Calculated change in volume per atom, distance to the site's neighbours and density of states near the Fermi level of point defects in crystals that contain aluminium

What follows is a set of 8 point defects in crystals that contain aluminium, with the change in volume per atom, distance to the site's neighbours and density of states near the Fermi level of each worked out by calculation with LDA in VASP.

| crystal | crystal structure | defect | change in volume (%) | mean distance to neighbours (Å) | DOS within 0.4 eV of the Fermi level (states/eV per atom) |
|---|---|---|---|---|---|
| TiAlRu2 | P4/mmm | 25% Ag | 3.552 | 2.663 | 0.373 |
| Al3Rh2Ir | Cmmm | Sn-doped, cell of 24 atoms | 2.437 | 2.629 | 0.365 |
| Al4CuPt | I422 | In-doped, cell of 24 atoms | 1.658 | 3.014 | 0.357 |
| CrAl2Fe | P4/mmm | W-doped, cell of 32 atoms | 0.897 | 2.770 | 0.903 |
| AlCuPt2 | P4/mmm | Ga-doped, cell of 32 atoms | 0.288 | 2.674 | 0.238 |
| Al3Ir | P6_3/mmc | 16.7% Ga | 0.131 | 2.739 | 0.248 |
| AlCu | C2/m | 20% Ga | 0.011 | 2.641 | 0.207 |
| MgAl2Ir | Heusler | Ni-doped, cell of 32 atoms | -1.284 | 2.507 | 0.302 |

TiAlRu2 with 25% Ag has the largest change in volume per atom in the table, 3.552 %, and Ni-doped MgAl2Ir the smallest change in volume per atom, -1.284 %. Where the change in volume per atom is larger, the density of states near the Fermi level is usually higher as well. The trend is not without exceptions. The change in volume per atom of Sn-doped Al3Rh2Ir is larger than that of W-doped CrAl2Fe, 2.437 % compared with 0.897 %, but the density of states near the Fermi level of Sn-doped Al3Rh2Ir is lower: 0.365 states/eV per atom against 0.903 states/eV per atom.